### Density and volume per atom for a set of crystals that contain tantalum

The table lists the density and volume per atom of 17 crystals that contain tantalum, as calculated with PBE in the unnamed code. No calculation is involved in the mean atomic mass, which is given by the formula of each crystal.

| crystal | structure | density (g/cm³) | volume per atom (Å³) | mean atomic mass (u) |
|---|---|---|---|---|
| Ta2Ag | P6/mmm | 14.1 | 18.4 | 156.6 |
| Ta2Bi2O | P-3m1 | 11.8 | 22.4 | 159.2 |
| TaWC2 | R-3m | 14.9 | 10.8 | 97.2 |
| Ta2W | P-3m1 | 16.8 | 18.0 | 181.9 |
| Ta3Cu | Fm-3m | 14.9 | 16.9 | 151.6 |
| Ta4NiO11 | P-31m | 7.2 | 13.9 | 59.9 |
| HfTaN3 | Cc | 10.2 | 13.0 | 80.3 |
| TaH | Cccm | 14.6 | 10.3 | 91.0 |
| NaTaO | P-6m2 | 6.3 | 19.4 | 73.3 |
| TaH3 | Im-3 | 8.4 | 9.1 | 46.0 |
| TaF | WC type | 11.9 | 14.0 | 100.0 |
| TaNb2N3 | R-3m | 7.1 | 15.9 | 68.1 |
| Ta2AlN3 | P3m1 | 9.6 | 12.5 | 71.8 |
| TaBr2 | P6/mmm | 8.5 | 22.1 | 113.6 |
| CsTaSb2 | P6_3/mmc | 7.2 | 32.0 | 139.3 |
| TaPb | CsCl type | 15.2 | 21.2 | 194.1 |
| Ta2Ga | P6/mmm | 13.5 | 17.7 | 143.9 |

A larger volume per atom is in general accompanied by a higher mean atomic mass. One departure is seen for TaNb2N3, whose volume per atom of 15.9 Å³ is larger than the 10.8 Å³ of TaWC2, while its mean atomic mass of 68.1 u is lower than the 97.2 u of TaWC2. CsTaSb2 and Ta2W constitute a further case that runs counter to the tendency. The volume per atom is larger for CsTaSb2, at 32.0 Å³ versus 18.0 Å³, whereas the mean atomic mass is lower for CsTaSb2 (139.3 u) than for Ta2W (181.9 u). With 32.0 Å³, the volume per atom of CsTaSb2 is the largest in the table. That of TaH3, 9.1 Å³, is the smallest.

With PBE, volumes are usually overestimated slightly, and densities are therefore slightly underestimated.